Computed density, mean nearest-neighbour distance and density of states near the Fermi level across crystals of space group P3m1

Here we compare density, mean nearest-neighbour distance and density of states near the Fermi level for 12 crystals of space group P3m1. The values come from calculations with rev-vdW-DF2, run in VASP. The formula fixes the mean atomic mass. It is not an output of the calculations.

| crystal | density (g/cm³) | mean nearest-neighbour distance (Å) | mean atomic mass (u) | DOS within 0.2 eV of the Fermi level (states/eV per atom) |
|---|---|---|---|---|
| Al2Ga2AsN3 | 4.5 | 1.9930 | 39 | 0.1 |
| Si2Sn3C3 | 5.6 | 2.0033 | 56 | 0.2 |
| Si2GeC | 3.7 | 2.0491 | 35 | 0.2 |
| CdGe2SnO5 | 5.7 | 2.1151 | 51 | 0.1 |
| AlBP2 | 2.7 | 2.1570 | 25 | 0.3 |
| Ti2Ge2SnC | 5.4 | 2.3268 | 62 | 0.6 |
| HfPbAsN | 9.0 | 2.4126 | 119 | 0.4 |
| TaNbSe2S2 | 6.6 | 2.5222 | 83 | 0.9 |
| TaInPI | 7.2 | 2.6170 | 113 | 0.6 |
| TiPt2Te3Se3 | 8.2 | 2.6250 | 118 | 0.5 |
| ZrHfWSe6 | 7.4 | 2.6405 | 103 | 0.3 |
| CdGe2SnTe5 | 6.5 | 2.9466 | 113 | 0.6 |

Density spans from 2.7 g/cm³ for AlBP2 to 9.0 g/cm³ for HfPbAsN. So HfPbAsN has the highest density and AlBP2 the lowest density. There is a tendency here. Crystals with a higher mean atomic mass mostly show a higher density too.

One exception is Ti2Ge2SnC compared with CdGe2SnO5. The mean atomic mass of Ti2Ge2SnC is higher (62 u against 51 u). Its density, 5.4 g/cm³, is still lower than the 5.7 g/cm³ of CdGe2SnO5. Of the two, Ti2Ge2SnC has the heavier atoms. Still, it is the less dense one. Its atoms take up more room: 18.98 Å³ per atom against 14.80 Å³ for CdGe2SnO5. Density is mean atomic mass over volume per atom, so this explains it.